The table lists cohesive energy and mean nearest-neighbour distance for 7 crystals with the cubic perovskite structure, calculated with AFQMC in the unnamed code with VASP 6.6.1. The mean atomic mass follows directly from each formula and is not an output of the calculations.

```
crystal  cohesive energy (eV/atom)  mean nearest-neighbour distance (Å)  mean atomic mass (u)
CaSiO3                        6.09                                 1.94                    23
SrSiO3                        5.99                                 1.98                    33
CaGeO3                        5.29                                 2.02                    32
SrGeO3                        5.28                                 2.05                    42
SiPbO3                        5.25                                 2.00                    57
KZnF3                         3.81                                 2.20                    32
RbZnF3                        3.78                                 2.22                    42
```

Of all entries, CaSiO3 reaches the highest cohesive energy, 6.09 eV/atom, while RbZnF3 has the lowest cohesive energy, 3.78 eV/atom. On the whole, the mean nearest-neighbour distance is smaller for crystals whose cohesive energy is higher.

Not every pair fits. Although the cohesive energy of CaGeO3 is higher than that of SiPbO3 (5.29 eV/atom, 5.25 eV/atom), its mean nearest-neighbour distance, 2.02 Å, is larger than the 2.00 Å of SiPbO3. Mean cohesive energy: 5.78 eV/atom for the 3 crystals that contain silicon, 4.54 eV/atom for the remaining ones.